Table of lattice parameter c, formation energy and volume per atom for crystals of space group Pbam that contain carbon

The lattice parameter c, formation energy and volume per atom given below were computed for 9 crystals of space group Pbam that contain carbon at the PBE level, with VASP used for all runs.

```
crystal      c (Å)  formation energy (eV/atom)  volume per atom (Å³)
Li2FeRh2C2   2.692                       0.066                  9.94
Sm2Co5B2C2   3.043                       0.006                 11.15
ErCrC4       3.112                       0.403                 10.34
Nd2Co2Os3C4  3.188                       0.497                 15.13
TiMnB3C      3.246                      -0.407                  8.08
YMnB3C       3.492                      -0.463                  9.21
YCrB3C       3.501                      -0.446                  9.33
KCO2         3.503                      -1.603                 15.08
HoVB3C       3.577                      -0.569                  9.57
```

- Of all entries, HoVB3C has the largest lattice parameter c, at 3.577 Å, while Li2FeRh2C2 has the smallest lattice parameter c, at 2.692 Å.
- Formation energy and lattice parameter c run roughly against each other: the crystals with a higher formation energy mostly have a smaller lattice parameter c.
- A counterexample is given by Nd2Co2Os3C4 and Li2FeRh2C2. Although Nd2Co2Os3C4 has the higher formation energy (0.497 eV/atom against 0.066 eV/atom), a larger lattice parameter c is obtained for it (3.188 Å against 2.692 Å).
- Averaged over the 5 crystals that contain boron, the lattice parameter c comes to 3.372 Å, while the other crystals give a mean of 3.124 Å.

Measured volumes are usually slightly smaller than those from PBE, and measured densities correspondingly slightly higher. Calculations of this kind do not show whether all of these crystals can actually be made, and some of them exist only on paper.